**Computed net spin moment per atom and formation energy for a set of crystals that contain manganese**

This table gives calculated net spin moment per atom and formation energy for 19 crystals that contain manganese. The method is PBE, and the program is VASP 6.6.1.

```
crystal      structure  net moment per atom (μB)  formation energy (eV/atom)
ScMnO3            R-3c                     0.800                       -2.46
TiMnZnO4          Imma                     0.704                       -2.10
MnCr2AuO4         C2/m                     1.250                       -1.39
ZrTa2Mn3Si6       Immm                     0.287                       -0.57
Mn3Ni3GeP2         P-6                     0.866                       -0.47
Hf4MnAs         P4/mcc                     0.000                       -0.42
Lu3MnFe2Sn6       Cmmm                     0.549                       -0.29
Zr2MnB10          Pbam                     0.000                       -0.29
Mn22CrB3C3         R3m                     0.514                       -0.15
Mg3Mn20B6        Fm-3m                     0.745                       -0.12
V3Mn3Ga5      P6_3/mmc                     0.465                       -0.11
MnRu3Sn6         P-4c2                     0.000                       -0.04
Mn5Ga3        P6_3/mcm                     1.750                       -0.02
MnZn12Co          Cmmm                     0.000                        0.01
BaMn6Al3Ni2     P6/mmm                     0.000                        0.06
Sr3Mn6Si2        I-42m                     0.000                        0.15
LaMnFe            Imma                     1.367                        0.16
MnRe11C4          Amm2                     0.001                        0.18
Mn2Cd2Sn           P-4                     1.073                        0.39
```

The formation energy does not follow the net spin moment per atom in any clear way within this set.